## Results of a calculation of band gap, effective hole mass, effective electron mass and formation energy for crystals that contain indium

The following table gives calculated values of band gap, effective hole mass, effective electron mass and formation energy for 11 crystals that contain indium. The calculations were carried out in VASP 6.6.1 at the PBEsol level.

| crystal | band gap (eV) | hole mass (mₑ) | electron mass (mₑ) | formation energy (eV/atom) |
|---|---|---|---|---|
| ScInN2 (P-4m2) | 1.2 | 1.121 | 0.27 | -0.8643 |
| GaInB2N4 (I-4) | 2.7 | 1.077 | 0.41 | -0.5700 |
| YScInN3 (Pmmm) | 0.7 | 0.445 | 0.26 | -1.2262 |
| ScGa3In2N6 (Cm) | 1.1 | 0.421 | 0.16 | -0.5628 |
| InBN2 (P-4m2) | 0.8 | 0.294 | 0.16 | -0.1121 |
| ZnGaInSe4 (I-4) | 1.1 | 0.240 | 0.11 | -0.5866 |
| AlGaIn3P5 (Imm2) | 1.1 | 0.191 | 0.10 | -0.2987 |
| Al3In3Sb2As2P2 (Cm) | 0.5 | 0.174 | 0.09 | -0.2293 |
| Al2GaIn2As3P2 (Pm) | 0.7 | 0.152 | 0.07 | -0.3188 |
| Ga4InAs2P3 (P1) | 1.0 | 0.142 | 0.06 | -0.3258 |
| Al4In4Sb7As (Fmm2) | 0.4 | 0.079 | 0.04 | -0.1066 |

At the upper end of the effective electron mass values stands GaInB2N4 with 0.41 mₑ, and at the lower end stands Al4In4Sb7As with 0.04 mₑ. The effective electron mass and the effective hole mass broadly rise together: crystals whose effective electron mass is larger usually also have a larger effective hole mass. One pair that departs from this trend is GaInB2N4 and ScInN2. Although the effective electron mass of GaInB2N4 is larger (0.41 mₑ compared with 0.27 mₑ), its effective hole mass of 1.077 mₑ is smaller than the 1.121 mₑ found for ScInN2. The 5 crystals that contain nitrogen have a mean effective electron mass of 0.25 mₑ, while the remaining crystals average 0.08 mₑ.